## Crystals of two elements: mean nearest-neighbour distance, Fermi velocity and density of states near the Fermi level

SIESTA 5.4.2 was used to calculate mean nearest-neighbour distance, Fermi velocity and density of states near the Fermi level at the RPBE level for 8 crystals of two elements, and the table reports the values obtained. Mean atomic masses are obtained from the formulas, not from the calculations.

```json
[
  {"crystal": "GaAs (rock salt)", "mean nearest-neighbour distance (Å)": 2.74, "mean Fermi velocity (×10⁵ m/s)": 8.845, "mean atomic mass (u)": 72.3, "DOS within 0.2 eV of the Fermi level (states/eV per atom)": 0.602},
  {"crystal": "Al2Ir (P4/mmm)", "mean nearest-neighbour distance (Å)": 2.58, "mean Fermi velocity (×10⁵ m/s)": 8.608, "mean atomic mass (u)": 82.1, "DOS within 0.2 eV of the Fermi level (states/eV per atom)": 0.314},
  {"crystal": "TiGe (rock salt)", "mean nearest-neighbour distance (Å)": 2.64, "mean Fermi velocity (×10⁵ m/s)": 3.463, "mean atomic mass (u)": 60.2, "DOS within 0.2 eV of the Fermi level (states/eV per atom)": 0.328},
  {"crystal": "WMo (R-3m)", "mean nearest-neighbour distance (Å)": 2.74, "mean Fermi velocity (×10⁵ m/s)": 6.502, "mean atomic mass (u)": 139.9, "DOS within 0.2 eV of the Fermi level (states/eV per atom)": 0.799},
  {"crystal": "FeCo (CsCl type)", "mean nearest-neighbour distance (Å)": 2.49, "mean Fermi velocity (×10⁵ m/s)": 3.877, "mean atomic mass (u)": 57.4, "DOS within 0.2 eV of the Fermi level (states/eV per atom)": 0.608},
  {"crystal": "ZnN2 (I4/mmm)", "mean nearest-neighbour distance (Å)": 1.41, "mean Fermi velocity (×10⁵ m/s)": 5.017, "mean atomic mass (u)": 31.1, "DOS within 0.2 eV of the Fermi level (states/eV per atom)": 0.620},
  {"crystal": "CoAg (WC type)", "mean nearest-neighbour distance (Å)": 2.76, "mean Fermi velocity (×10⁵ m/s)": 3.472, "mean atomic mass (u)": 83.4, "DOS within 0.2 eV of the Fermi level (states/eV per atom)": 0.979},
  {"crystal": "NbRu3 (Cu3Au type)", "mean nearest-neighbour distance (Å)": 2.77, "mean Fermi velocity (×10⁵ m/s)": 4.678, "mean atomic mass (u)": 99.0, "DOS within 0.2 eV of the Fermi level (states/eV per atom)": 1.175}
]
```

The data show a tendency for a higher mean atomic mass to go with a larger mean nearest-neighbour distance. WMo and CoAg deviate from this tendency. WMo has the higher mean atomic mass of the two (139.9 u against 83.4 u), yet its mean nearest-neighbour distance is smaller than that of CoAg (2.74 Å against 2.76 Å). Of all entries, NbRu3 has the largest mean nearest-neighbour distance, 2.77 Å, and ZnN2 the smallest, 1.41 Å.